**Calculated mean nearest-neighbour distance and surface energy of films with (100) faces**

What follows is a table of 11 films with (100) faces together with their mean nearest-neighbour distance and surface energy, each value calculated with PET-MAD-S 1.6 in UPET 0.3.1.

```
crystal        crystal structure    film  mean nearest-neighbour distance (Å)  surface energy (J/m²)
Cs2S3(100)                Cmc2_1  11.7 Å                               2.6266                    0.2
Ge2Sn3(100)               P4/mbm   8.0 Å                               2.7785                    0.3
RbLiS(100)                P4/nmm  10.9 Å                               2.6954                    0.4
ThSO(100)                 P4/nmm   3.9 Å                               2.4694                    0.7
CuAg2Sn(100)                Pmmn   7.1 Å                               2.8102                    0.8
Au3Pd(100)                  C2/m   9.4 Å                               2.8466                    1.1
LaScGe(100)               I4/mmm   6.5 Å                               2.9447                    1.3
Al2Cu(100)                  C2/m  11.9 Å                               2.5543                    1.3
MoGe2(100)                  Pnma   9.5 Å                               2.5761                    1.7
LaRu2Si2(100)             I4/mmm   4.2 Å                               2.4781                    2.0
IrRu(100)                   C2/m  17.5 Å                               2.6434                    2.5
```

No clear connection between the surface energy and the mean nearest-neighbour distance can be seen in these results. If the crystals that contain sulfur are taken separately, their 3 values of surface energy average 0.4 J/m², whereas the others average 1.4 J/m².